Elastic constant C12, elastic constant C44 and mean nearest-neighbour distance of crystals that contain lanthanum

For 9 crystals that contain lanthanum I have computed the elastic constant C12, elastic constant C44 and mean nearest-neighbour distance with MACE-MPA-0, using MACE. The results are collected in the table below.

```
crystal      structure  C12 (GPa)  C44 (GPa)  mean nearest-neighbour distance (Å)
LaGeB12         P4/mmm        106         13                                 1.87
LaTaSiGeO8       I-4m2         57         21                                 1.81
AcLa7            Fm-3m         16         23                                 3.77
La2ZnMo3O10      I-4m2         79         27                                 2.07
LaP          rock salt         28         40                                 3.03
LaGa2           P6/mmm         28         51                                 2.79
La2MnAl8        P4/mmm         30         59                                 2.86
KLaZr2O6         Fm-3m         83         66                                 2.26
LaTiAl2O6       P4/mmm        139         96                                 2.00
```

The largest mean nearest-neighbour distance in the table belongs to AcLa7 and the smallest to LaTaSiGeO8. On the whole, crystals with a larger mean nearest-neighbour distance have a lower elastic constant C12, although there are exceptions. A counterexample: KLaZr2O6 (mean nearest-neighbour distance 2.26 Å, elastic constant C12 83 GPa) and LaTaSiGeO8 (mean nearest-neighbour distance 1.81 Å, elastic constant C12 57 GPa). The mean nearest-neighbour distance of KLaZr2O6 is larger, yet its elastic constant C12 is higher.